We ran SG4 in VASP on 11 crystals that contain palladium. What came out is the mean nearest-neighbour distance and density you see in the table. The mean atomic mass is here for reference. It's fixed by the formula, not computed.

| crystal | mean atomic mass (u) | mean nearest-neighbour distance (Å) | density (g/cm³) |
|---|---|---|---|
| Al5Pd (I4/mcm) | 40.22 | 2.5962 | 4.0 |
| AlCuPd2 (Pmmm) | 75.84 | 2.5549 | 9.3 |
| AlCuPd2 (P4/mmm) | 75.84 | 2.6196 | 9.4 |
| InAu2PdSb (P3m1) | 147.39 | 2.7496 | 11.6 |
| Ti2Al2Cu2PdPt (P-4m2) | 72.29 | 2.6301 | 8.5 |
| CuPd (CsCl type) | 84.98 | 2.5658 | 10.9 |
| CoPdO2 (R-3m) | 49.34 | 1.9088 | 8.1 |
| SrPd2Ge2 (I4/mmm) | 89.14 | 2.6761 | 7.6 |
| AlCuPd2 (Pmma) | 75.84 | 2.5648 | 9.4 |
| In2AuPd2 (P3m1) | 127.89 | 2.6687 | 11.3 |
| AgPd (P4/nmm) | 107.15 | 2.7670 | 11.5 |

Which crystal has the largest mean nearest-neighbour distance? That's AgPd, at 2.7670 Å. The smallest belongs to CoPdO2, at 1.9088 Å. Now compare the mean atomic mass with the mean nearest-neighbour distance. A higher mean atomic mass mostly comes with a larger mean nearest-neighbour distance. Here's an exception. The mean atomic mass of AlCuPd2 (Pmmm), 75.84 u, is higher than the 40.22 u of Al5Pd. Even so, the mean nearest-neighbour distance of AlCuPd2 (Pmmm) is smaller: 2.5549 Å, where Al5Pd has 2.5962 Å.